Calculations with G0W0@HSE06 in VASP give the minimum direct gaps of the 12 crystals that contain tin collected in the table. The geometries were not relaxed with the method used here but beforehand with HSE06. The mean atomic mass is not a result of the calculations. It follows directly from the chemical formula.

| crystal | structure | minimum direct gap (eV) | mean atomic mass (u) |
|---|---|---|---|
| BaCaSnO4 | Cmc2_1 | 5.22 | 51 |
| GeSnO4 | I-4 | 6.46 | 43 |
| SnO2 | rutile | 3.55 | 50 |
| Sr2ZrSnO6 | P4/mmm | 5.52 | 48 |
| SrCaSn2O6 | P4/mmm | 4.22 | 46 |
| Li8ZrSnO8 | Amm2 | 6.34 | 22 |
| Cd2Sn2AsP3 | C2 | 1.03 | 79 |
| BaSrSnO4 | Cmc2_1 | 5.26 | 58 |
| Li8SiSnO8 | Amm2 | 6.86 | 18 |
| BaCaSn2O6 | P4/mmm | 3.80 | 51 |
| SnO2 | Fd-3m | 4.57 | 50 |
| SnSiO4 | F-43m | 7.07 | 35 |

As a rule, though not always, the crystals whose minimum direct gap is larger are those whose mean atomic mass is lower. Compare BaSrSnO4 with SnO2 (rutile). The minimum direct gap of BaSrSnO4 is 5.26 eV, that of SnO2 (rutile) 3.55 eV, and yet the mean atomic mass of BaSrSnO4 (58 u) is higher than that of SnO2 (rutile) (50 u). Likewise, BaCaSnO4 and SrCaSn2O6 do not follow the pattern. The minimum direct gap of BaCaSnO4 is larger than that of SrCaSn2O6 (5.22 eV and 4.22 eV respectively), whereas its mean atomic mass is higher (51 u against 46 u). Of all the crystals listed, SnSiO4 has the largest minimum direct gap (7.07 eV) and Cd2Sn2AsP3 the smallest (1.03 eV).